### Calculated outward shift of the neighbours and maximum gap near the Fermi level of point defects in crystals that contain boron

Calculated values of outward shift of the neighbours and maximum gap near the Fermi level for 12 point defects in crystals that contain boron are collected in the table. The calculations used PBEsol in VASP.

| crystal | crystal structure | defect | mean outward shift of neighbours (Å) | max. gap near the Fermi level (eV) |
|---|---|---|---|---|
| BPO4 | I-4 | P vacancy, cell of 29 atoms | −0.10 | 5.9 |
| BN | Cmc2_1 | B vacancy, −3% biaxial strain in the (10-10) plane, cell of 31 atoms | 0.10 | 4.3 |
| Na3BN2 | P2_1/c | Na vacancy (4-fold site), cell of 23 atoms | 0.15 | 1.8 |
| Al2B3N5 | Cm | N vacancy (site 1 of 5), cell of 29 atoms | 0.16 | 1.8 |
| Li3BS3 | Pnma | S vacancy (site 1 of 2), cell of 27 atoms | −0.26 | 1.7 |
| CrBO3 | R-3c | Cr vacancy, cell of 39 atoms | 0.18 | 1.0 |
| B2SbAs | R3m | Sb vacancy, cell of 27 atoms | −0.09 | 0.8 |
| GaBAsP | R3m | P vacancy, −1.2% biaxial strain in the (0001) plane, cell of 27 atoms | 0.17 | 0.6 |
| B2PN | R3m | P vacancy, cell of 51 atoms | −0.25 | 0.6 |
| GaB2Sb2As | Imm2 | B-on-Ga antisite, cell of 30 atoms | −0.23 | 0.5 |
| B | R-3m | B vacancy (6-fold site), cell of 47 atoms | −0.03 | 0.4 |
| BSb | zinc blende | Sb vacancy, cell of 31 atoms | 0.13 | 0.3 |

Of the crystals in the table, the P vacancy in BPO4 has the largest maximum gap near the Fermi level, 5.9 eV, and the Sb vacancy in BSb the smallest maximum gap near the Fermi level, 0.3 eV. Here, knowing the outward shift of the neighbours of a crystal says little about its maximum gap near the Fermi level.